The mean nearest-neighbour distance and density of states near the Fermi level of 9 films with (110) faces are shown below. They were computed with VASP at the PBEsol level.

| crystal | crystal structure | film | mean nearest-neighbour distance (Å) | DOS within 0.2 eV of the Fermi level (states/eV per atom) |
|---|---|---|---|---|
| AlNiPt(110) | – | 8 Å, Ni at the surface | 2.42 | 0.70 |
| TaC(110) | zinc blende | 8.5 Å | 2.03 | 0.35 |
| LaYAu2(110) | – | 10 Å, Y at the surface | 2.97 | 0.81 |
| V2RuMo(110) | Heusler | 6.4 Å | 2.53 | 0.83 |
| MoC(110) | zinc blende | 8.2 Å | 1.96 | 0.61 |
| Ta3Al2Si(110) | – | 12 Å, Si at the surface | 2.75 | 0.56 |
| Ta2W(110) | – | 14 Å, W at the surface | 2.72 | 1.14 |
| LiAuPt2(110) | – | 8 Å, Li at the surface | 2.67 | 0.53 |
| VNi2(110) | Immm | 8.1 Å | 2.41 | 1.22 |

Among these crystals, the density of states near the Fermi level is highest for VNi2(110) and lowest for TaC(110). The values are 1.22 states/eV per atom and 0.35 states/eV per atom. In this table, the mean nearest-neighbour distance and the density of states near the Fermi level show no clear relation. The mean nearest-neighbour distance is almost equal for Ta3Al2Si(110) (2.75 Å) and Ta2W(110) (2.72 Å). The density of states near the Fermi level is not: 0.56 states/eV per atom against 1.14 states/eV per atom.